**Formation energy, volume per atom and density of crystals that contain titanium**

The 15 crystals that contain titanium in the table are listed with their formation energy, volume per atom and density. These were obtained from calculations with PBEsol in VASP. The column of mean atomic mass is derived from the formula and is not a result of the calculations.

\begin{tabular}{lrrrrr}
\hline
crystal & structure & formation energy (eV/atom) & volume per atom (Å³) & mean atomic mass (u) & density (g/cm³) \\
\hline
TiSiO4 & I-4m2 & -2.923 & 10.1 & 23.32 & 3.8 \\
MgTi4O8 & R-3m & -2.987 & 11.1 & 26.44 & 4.0 \\
Ti2Si3Ge & Amm2 & -0.422 & 14.4 & 42.10 & 4.9 \\
Ti2TaNbSi8 & C222 & -0.647 & 14.1 & 49.52 & 5.8 \\
Zr3TiO8 & R-3m & -3.356 & 10.4 & 37.46 & 6.0 \\
TiPdSi2 & Pmc2\_1 & -0.559 & 14.5 & 52.61 & 6.0 \\
Ti4NbN5 & I4/mmm & -1.802 & 9.6 & 35.44 & 6.1 \\
Zr3Ti4N7 & C2/m & -1.902 & 10.5 & 40.23 & 6.4 \\
TiGeSb & P4/nmm & -0.515 & 18.3 & 80.75 & 7.3 \\
TiMoN & I-4m2 & -0.966 & 11.7 & 52.61 & 7.5 \\
Ti3Ni5 & Amm2 & -0.381 & 12.2 & 54.63 & 7.5 \\
TiVMo6N8 & P-3m1 & -0.857 & 9.6 & 49.16 & 8.5 \\
TiMo6 & Fmmm & -0.043 & 15.4 & 89.08 & 9.6 \\
Hf3Ti2NbN6 & Amm2 & -1.834 & 10.6 & 67.35 & 10.5 \\
TiTa2Nb2N5 & I4/mmm & -1.321 & 10.3 & 66.56 & 10.7 \\
\hline
\end{tabular}

- The volume per atom is almost equal for Zr3TiO8 and Hf3Ti2NbN6, at 10.4 Å³ and 10.6 Å³. Their formation energy differs clearly: −3.356 eV/atom against −1.834 eV/atom.
- A larger volume per atom generally goes with a higher formation energy.
- Compare MgTi4O8 with TiVMo6N8: the volume per atom is 11.1 Å³ and 9.6 Å³, so MgTi4O8 has the larger volume per atom. The formation energy of MgTi4O8 (−2.987 eV/atom) is nevertheless lower than that of TiVMo6N8 (−0.857 eV/atom).
- Another counterexample: the volume per atom is larger for Zr3TiO8 (10.4 Å³) than for Ti4NbN5 (9.6 Å³), whereas the formation energy is lower for Zr3TiO8 (−3.356 eV/atom) than for Ti4NbN5 (−1.802 eV/atom).